## Crystals of space group Immm that contain nitrogen and their volume per atom, lattice parameter b, minimum optical phonon frequency and maximum zone-centre phonon frequency without LO shift

We calculated the volume per atom, lattice parameter b, minimum optical phonon frequency and maximum zone-centre phonon frequency without LO shift of 11 crystals of space group Immm that contain nitrogen with PBEsol, using Quantum ESPRESSO, and the results are listed below.

```
crystal	volume per atom (Å³)	b (Å)	min. optical phonon at Γ (cm⁻¹)	max. phonon at Γ, no LO shift (cm⁻¹)
Hf2TeN2	18.899	4.10	23	658.1
Al2GaN3	8.661	4.11	195	649.2
Hf2SeN2	17.277	4.11	46	671.8
Sc2AlN3	10.288	4.41	135	625.1
Sc2InN3	11.607	4.53	136	547.8
GaIn2N3	11.586	4.55	-157	537.9
YAl2N3	10.550	4.57	-210	651.3
Sc2BN3	9.544	4.60	-559	708.3
ScIn2N3	12.085	4.63	130	519.7
Y2Sc3N5	12.424	4.65	140	612.8
YGa2N3	11.191	4.66	-250	596.7
```

Hf2TeN2 comes out on top in volume per atom, at 18.899 Å³, while Al2GaN3 sits at the bottom with 8.661 Å³. In this table there is no clear relation between volume per atom and lattice parameter b. Crystals that contain aluminium (3 of them) have a mean volume per atom of 9.833 Å³, whereas the other crystals average 13.077 Å³. Phonon frequencies below zero in this table are imaginary frequencies written with a minus sign. Any such frequency means the structure cannot be stable in this form.